The values in the table are computed ones: the mean nearest-neighbour distance and density of states near the Fermi level of 12 crystals that contain tellurium, from rev-vdW-DF2 runs in VASP.

\begin{tabular}{lrrr}
\hline
crystal & structure & mean nearest-neighbour distance (Å) & DOS within 0.2 eV of the Fermi level (states/eV per atom) \\
\hline
Hf2TeSeS2 & P3m1 & 2.635 & 0.35 \\
MnTe2 & P6\_3/mmc & 2.676 & 0.81 \\
CuTe & NiAs type & 2.718 & 0.49 \\
Cd4TeSe2S & P4mm & 2.753 & 0.19 \\
TiMoTe4 & P-6m2 & 2.756 & 0.34 \\
Pt2SnTe6 & P-3m1 & 2.824 & 0.47 \\
WSnTe2S2 & P3m1 & 2.841 & 0.57 \\
Zr3Te4 & R-3m & 2.867 & 0.76 \\
ZrTe2 & R-3m & 2.904 & 0.33 \\
Cd2TeSe & P4/mmm & 2.946 & 0.34 \\
SnTe2 & R-3m & 3.029 & 0.76 \\
AuPb2SbTe5 & P3m1 & 3.065 & 0.68 \\
\hline
\end{tabular}

Among these crystals, Cd4TeSe2S has the lowest density of states near the Fermi level, 0.19 states/eV per atom, while MnTe2 has the highest density of states near the Fermi level, 0.81 states/eV per atom. In this table the density of states near the Fermi level and the mean nearest-neighbour distance show no clear relation to each other.